Below are the volumes per atom of 12 crystals that contain oxygen. They were calculated with MACE-MPA-0. The program was MACE 0.3.16. The mean atomic mass is not a result of the calculations. It follows from the formula of each crystal.

| crystal | structure | volume per atom (Å³) | mean atomic mass (u) |
|---|---|---|---|
| LaGa2FeO6 | I-42m | 11.3 | 43 |
| LuGa2InO6 | R3 | 11.7 | 53 |
| ZnCuO2 | R3m | 12.1 | 40 |
| GePbO4 | I4_1md | 12.3 | 57 |
| NaCu4O4 | P-3m1 | 12.5 | 38 |
| LiHf2InO6 | R3 | 12.6 | 57 |
| La2LuAlO6 | P4/mmm | 13.1 | 58 |
| Zn2InPO2 | I4/mmm | 15.0 | 51 |
| NaNdO2 | I4_1/amd | 15.9 | 50 |
| Y4S3O3 | Pnc2 | 20.8 | 50 |
| K2O | antifluorite | 23.0 | 31 |
| Ba2CuBrO2 | R-3m | 27.2 | 75 |

Knowing the volume per atom of a crystal here says little about its mean atomic mass. GePbO4 has a volume per atom of 12.3 Å³, close to the 12.5 Å³ of NaCu4O4. Its mean atomic mass of 57 u is clearly apart from the 38 u of NaCu4O4.